Each row of the table is one of 16 crystals that contain yttrium, and the columns give the elastic constant C12 and mean nearest-neighbour distance. These values were obtained by calculation with rev-vdW-DF2 in CP2K 2026.2.

```
crystal	C12 (GPa)	mean nearest-neighbour distance (Å)
YSb (rock salt)	17	3.0994
Li3Y (Fm-3m)	23	3.1232
YAs (rock salt)	23	2.9062
YP (rock salt)	27	2.8276
YAl2 (cubic Laves)	34	2.9402
YZn (CsCl type)	48	3.0824
YB2 (P6/mmm)	52	2.1694
YCd3 (Fm-3m)	52	3.0974
CaYSbS (P4/mmm)	54	2.9820
YAuSn (half-Heusler)	58	2.9115
CaYAsS (P4/mmm)	58	2.8752
YN (rock salt)	83	2.4489
YPd3 (Cu3Au type)	109	2.9022
YAl2InN4 (P-42m)	123	2.0095
YAlN2 (R-3m)	133	2.2184
YGaN2 (R-3m)	134	2.2761
```

A crystal with a larger mean nearest-neighbour distance will, more often than not, have a lower elastic constant C12. Not every pair follows this rule. YPd3 has a larger mean nearest-neighbour distance than YB2 (2.9022 Å against 2.1694 Å), yet its elastic constant C12 is higher: 109 GPa against 52 GPa. YCd3 and YAs break the trend as well: YCd3 has the larger mean nearest-neighbour distance (3.0974 Å against 2.9062 Å), yet its elastic constant C12 of 52 GPa is higher than the 23 GPa of YAs. For CaYAsS, the mean nearest-neighbour distance is 2.8752 Å and the elastic constant C12 is 58 GPa. For YPd3, the mean nearest-neighbour distance is 2.9022 Å, close to that of CaYAsS, but the elastic constant C12 is 109 GPa.